# Films that contain sulfur: ionisation energy, electron affinity and band gap

Calculated ionisation energy, electron affinity and band gap are tabulated for 6 films that contain sulfur. Calculations were done with revPBE in SIESTA. Prior to these calculations, all structures had been relaxed with PBE.

```
crystal         crystal structure   film  ionisation energy (eV)  electron affinity (eV)  band gap (eV)
Mn2HgS3(100)                 Imm2  4.1 Å                   4.406                    3.88          0.523
Pb2SeS(110)                P4/mmm  9.2 Å                   4.319                    3.47          0.848
Pb4SeS3(10-10)               R-3m  3.7 Å                   4.311                    3.27          1.043
Zn2CdSeS2(100)               Imm2  4.0 Å                   5.640                    2.88          2.764
KMnS2(001)                   C2/c  4.9 Å                   3.608                    2.63          0.977
LaSO(110)                    Cmce  8.2 Å                   3.428                    1.38          2.045
```

The highest ionisation energy is found for Zn2CdSeS2(100) (5.640 eV), the lowest for LaSO(110) (3.428 eV). A tendency is seen: as the ionisation energy rises, the electron affinity mostly rises with it. Compare Zn2CdSeS2(100) (ionisation energy 5.640 eV, electron affinity 2.88 eV) with Pb2SeS(110) (ionisation energy 4.319 eV, electron affinity 3.47 eV). Zn2CdSeS2(100) has the higher ionisation energy, yet the smaller electron affinity. A mean ionisation energy of 4.757 eV is found for the 3 crystals that contain selenium, against 3.814 eV for the rest.